### Computed longitudinal speed of sound and elastic constant C44 for crystals of space group P-3m1

What follows is a set of 20 crystals of space group P-3m1, with the longitudinal speed of sound and elastic constant C44 of each worked out by calculation with PET-OMat-S in UPET.

| crystal | longitudinal speed of sound (km/s) | C44 (GPa) |
|---|---|---|
| TaMoN2 | 7.129 | 269.0 |
| AlCu2Ag | 4.502 | 32.1 |
| BaCaLi2As2 | 4.489 | 31.3 |
| CeAg2As2 | 3.946 | 23.2 |
| CuAuSb2 | 3.278 | 18.9 |
| PdRu4 | 5.973 | 93.3 |
| Sn3SeS2 | 3.989 | 41.1 |
| InCu2Ag | 3.522 | 32.2 |
| Ta4V6SiPb | 4.913 | 71.3 |
| HfTi2CN2 | 7.541 | 172.2 |
| TiAlMoC | 7.455 | 119.2 |
| ZrNbC2 | 8.112 | 182.4 |
| HfTa2C3 | 6.235 | 219.0 |
| NiPtSn2 | 4.022 | 62.5 |
| SnPb2Se3 | 3.213 | 37.4 |
| Hf4Cr2CN | 4.780 | 59.8 |
| BaCaLi2Bi2 | 3.246 | 23.0 |
| CrPtTe2 | 3.199 | 10.0 |
| HfTi2N3 | 7.287 | 168.6 |
| NbMnP2 | 6.628 | 169.2 |

As a loose trend, the elastic constant C44 is higher in those crystals whose longitudinal speed of sound is higher. One pair that breaks the pattern is CeAg2As2 and SnPb2Se3. Although CeAg2As2 has a higher longitudinal speed of sound (3.946 km/s, compared with 3.213 km/s for SnPb2Se3), its elastic constant C44 is lower (23.2 GPa, compared with 37.4 GPa). The same thing happens with TiAlMoC and HfTa2C3, whose longitudinal speeds of sound are 7.455 km/s and 6.235 km/s respectively. Despite the higher longitudinal speed of sound, TiAlMoC ends up with an elastic constant C44 of 119.2 GPa, which is lower than the 219.0 GPa of HfTa2C3.